Lattice parameter a and density of crystals of space group P2_1/m that contain carbon

Calculations with PET-OMat-S, run in UPET, provide the lattice parameter a and density of the 15 crystals of space group P2_1/m that contain carbon in the table below. The formula alone fixes the mean atomic mass, so this column does not depend on the calculations.

| crystal | mean atomic mass (u) | a (Å) | density (g/cm³) |
|---|---|---|---|
| Nb2Cr2CN | 52.6 | 6.2167 | 7.54 |
| Si3C | 24.1 | 6.1057 | 2.63 |
| BaTeCNCl | 65.3 | 6.0996 | 3.84 |
| GeSnC2 | 53.8 | 5.9110 | 6.09 |
| Zr3CN2 | 52.3 | 5.6782 | 6.97 |
| Hf3CN2 | 95.9 | 5.6065 | 13.30 |
| ZrTa2C3 | 81.5 | 5.5741 | 11.52 |
| Hf2VC3 | 74.0 | 5.5074 | 10.83 |
| Na3MnAsCO7 | 24.8 | 5.2893 | 3.13 |
| Ti3CN2 | 30.6 | 5.2457 | 5.18 |
| Na3MnPCO7 | 21.5 | 5.2436 | 2.85 |
| TaNbC | 95.3 | 4.9932 | 11.20 |
| Nb4CN | 66.3 | 4.9497 | 7.78 |
| Ta4CN | 125.0 | 4.9344 | 15.12 |
| Ti2BC | 29.6 | 4.5078 | 4.64 |

The lattice parameter a ranges from 4.5078 Å for Ti2BC to 6.2167 Å for Nb2Cr2CN. The density does not follow the lattice parameter a in any clear way here. A similar lattice parameter a, 4.9497 Å for Nb4CN and 4.9344 Å for Ta4CN, does not bring a similar density. The values are 7.78 g/cm³ and 15.12 g/cm³. The lattice parameter a shows no steady trend as we replace one element by the next one down its group: Ti3CN2 5.2457 Å, Zr3CN2 5.6782 Å, Hf3CN2 5.6065 Å.